## Crystals of space group P1 that contain oxygen: band gap, density and volume per atom

The values in the table are computed ones: the band gap, density and volume per atom of 11 crystals of space group P1 that contain oxygen, from PBE runs in VASP 6.6.1. The mean atomic mass in the table is not a result of the calculations but follows directly from the formula.

| crystal | band gap (eV) | density (g/cm³) | mean atomic mass (u) | volume per atom (Å³) |
|---|---|---|---|---|
| H11NO4 | 4.48 | 0.93 | 6 | 9.94 |
| BO2 | 0.00 | 2.21 | 14 | 10.72 |
| Al8O11 | 3.59 | 3.74 | 21 | 9.16 |
| CaAl2Si6O16 | 4.53 | 2.28 | 21 | 15.08 |
| Al2O | 0.00 | 2.63 | 23 | 14.73 |
| NaLaMnMoO6 | 0.84 | 4.57 | 41 | 14.87 |
| In8O11 | 0.64 | 6.90 | 58 | 13.87 |
| Be4Cd4Te5O3 | 1.53 | 4.32 | 73 | 28.16 |
| Zn3In4O | 0.00 | 6.93 | 84 | 20.11 |
| Bi2Te2O3 | 0.91 | 6.61 | 103 | 25.89 |
| Bi3O | 0.00 | 8.56 | 161 | 31.17 |

Among these crystals, Al8O11 has the smallest volume per atom, 9.16 Å³, while Bi3O has the largest volume per atom, 31.17 Å³. Most crystals with a larger volume per atom also show a higher mean atomic mass, but this holds as a tendency rather than a rule. An example that breaks the trend is CaAl2Si6O16, which has a larger volume per atom than In8O11 (15.08 Å³ and 13.87 Å³) but a mean atomic mass that is lower (21 u and 58 u).

The volumes from PBE are usually slightly too large, which leaves the densities slightly too low.